### Table of formation energy, density and mean nearest-neighbour distance for crystals that contain selenium

For 15 crystals that contain selenium, formation energy, density and mean nearest-neighbour distance were computed using MACE-MPA-0 in MACE, and the results are collected below.

\begin{tabular}{lrrr}
\hline
crystal & formation energy (eV/atom) & density (g/cm³) & mean nearest-neighbour distance (Å) \\
\hline
ZnSe (NiAs type) & -0.41 & 6.19 & 2.686 \\
GeSn2Se3 (P-3m1) & -0.36 & 5.85 & 2.934 \\
ZrHf2SiSe8 (Cm) & -0.90 & 5.55 & 2.548 \\
Mg5PbTe5Se (P3m1) & -0.83 & 4.09 & 2.789 \\
ScGeSbSe4 (I-4m2) & -0.65 & 5.22 & 2.757 \\
Cu3Te2Se (P-6m2) & -0.04 & 6.02 & 2.518 \\
Cd4TeSeS2 (C2/m) & -0.43 & 6.35 & 2.765 \\
MgMnTeSe (Cm) & -0.62 & 5.11 & 2.803 \\
ZnAu2SnSe4 (I-42m) & -0.25 & 6.88 & 2.558 \\
Pd2TeSe3 (P2\_1) & -0.29 & 7.39 & 2.571 \\
CdPbTeSe (P3m1) & -0.41 & 5.75 & 2.867 \\
MgZn2TeSe2 (Cmc2\_1) & -0.81 & 4.53 & 2.551 \\
MgH2SeO5 (C2/c) & -1.49 & 3.03 & 1.488 \\
Li2InSbSe4 (I-4m2) & -0.71 & 5.18 & 2.801 \\
NaLuSeS (I4\_1md) & -1.71 & 5.59 & 2.716 \\
\hline
\end{tabular}

Broadly, where the density is higher, the formation energy is higher too. Compare NaLuSeS with MgMnTeSe. The density of NaLuSeS is 5.59 g/cm³, that of MgMnTeSe 5.11 g/cm³, and yet the formation energy of NaLuSeS (-1.71 eV/atom) is lower than that of MgMnTeSe (-0.62 eV/atom).